## Calculated minimum optical phonon frequency, mean nearest-neighbour distance and maximum zone-centre phonon frequency without LO shift of crystals of space group P6_3/mmc

Calculated values of minimum optical phonon frequency, mean nearest-neighbour distance and maximum zone-centre phonon frequency without LO shift are given for 10 crystals of space group P6_3/mmc. All calculations were carried out in VASP 6.6.1 at the PBEsol level.

```
crystal,min. optical phonon at Γ (cm⁻¹),mean nearest-neighbour distance (Å),"max. phonon at Γ, no LO shift (cm⁻¹)"
CsMgI3,16.63,3.1350,273
Zr2RuB,69.34,2.4745,518
Ca3BPO3,80.59,1.9484,1289
AuSiB,-161.65,2.2675,754
Rb3As,36.28,3.4945,100
Ti2RuC,53.20,2.2371,617
InTlS2,35.18,2.7655,279
YAl3,127.62,2.8329,330
ZrNb2C,-69.19,2.4074,636
PbSe,35.24,2.9568,125
```

Of all entries, Rb3As has the largest mean nearest-neighbour distance, at 3.4945 Å, and Ca3BPO3 the smallest, at 1.9484 Å. Crystals with a higher maximum zone-centre phonon frequency without LO shift tend to have a smaller mean nearest-neighbour distance. Against this tendency, the mean nearest-neighbour distance of CsMgI3 (3.1350 Å) is larger than that of PbSe (2.9568 Å), even though the maximum zone-centre phonon frequency without LO shift of CsMgI3 (273 cm⁻¹) is higher than that of PbSe (125 cm⁻¹). Negative frequencies in the table above stand for imaginary phonon frequencies, and their presence means that the structure is not stable in the form considered.